Table of density of states near the Fermi level, degree of spin polarisation near the Fermi level and maximum atomic spin moment for crystals that contain rhodium

Here you find calculated density of states near the Fermi level, degree of spin polarisation near the Fermi level and maximum atomic spin moment for 7 crystals that contain rhodium. The method is LDA (VWN), and the program is FLEUR. The crystal structures were relaxed beforehand with another method, PBEsol. The mean atomic mass is not a calculated result. It follows from the formula.

```
crystal           DOS within 0.2 eV of the Fermi level (states/eV per atom)  degree of spin polarisation (%)  mean atomic mass (u)  max. spin moment of an atom (μB)
Al3CoRh4 (P3m1)                                                       0.681                               13                  68.9                               1.0
TiAlCoRh (Pmmm)                                                       0.840                                7                  59.2                               0.2
Mn3Rh3Sn2 (P4mm)                                                      1.024                                0                  88.9                               2.8
Co3PtRh (R3m)                                                         1.332                               28                  95.0                               1.7
CoRh (WC type)                                                        1.423                               10                  80.9                               1.8
CoRh (R-3m)                                                           1.614                                7                  80.9                               1.6
NiAgRh6 (P-6m2)                                                       1.853                               16                  98.0                               0.8
```

Of all crystals in the table, NiAgRh6 has the highest density of states near the Fermi level (1.853 states/eV per atom). Al3CoRh4 has the lowest density of states near the Fermi level (0.681 states/eV per atom). Crystals with a higher mean atomic mass tend to have a higher density of states near the Fermi level as well. Take Co3PtRh and CoRh (R-3m). The mean atomic mass of Co3PtRh is higher (95.0 u vs. 80.9 u), but its density of states near the Fermi level is lower (1.332 states/eV per atom vs. 1.614 states/eV per atom). This goes against the trend.